### Calculated lattice parameter a and formation energy across crystals of space group F-43m that contain oxygen

We run the unnamed code with r2SCAN+rVV10 on 9 crystals of space group F-43m that contain oxygen and report their calculated lattice parameter a and formation energy in the table.

| crystal | a (Å) | formation energy (eV/atom) |
|---|---|---|
| HgSO4 | 8.4153 | −0.9313 |
| ZnSO4 | 7.7764 | −1.4913 |
| BeSO4 | 7.0640 | −1.9364 |
| TiNi4SiO8 | 8.1642 | −2.0683 |
| TiZn4SiO8 | 8.2753 | −2.2828 |
| Na4WMoO8 | 9.0261 | −2.3081 |
| SrZrSnPbO6 | 8.1955 | −2.6462 |
| SrCaZrSnO6 | 8.1454 | −3.0209 |
| BaSrZrSnO6 | 8.2468 | −3.1133 |

- Na4WMoO8 shows the largest lattice parameter a in the table (9.0261 Å), while BeSO4 shows the smallest (7.0640 Å).
- Sorting by the lattice parameter a leaves the formation energy without any clear pattern.
- TiNi4SiO8 and SrCaZrSnO6 have nearly the same lattice parameter a (8.1642 Å and 8.1454 Å) but clearly different values of the formation energy (−2.0683 eV/atom and −3.0209 eV/atom).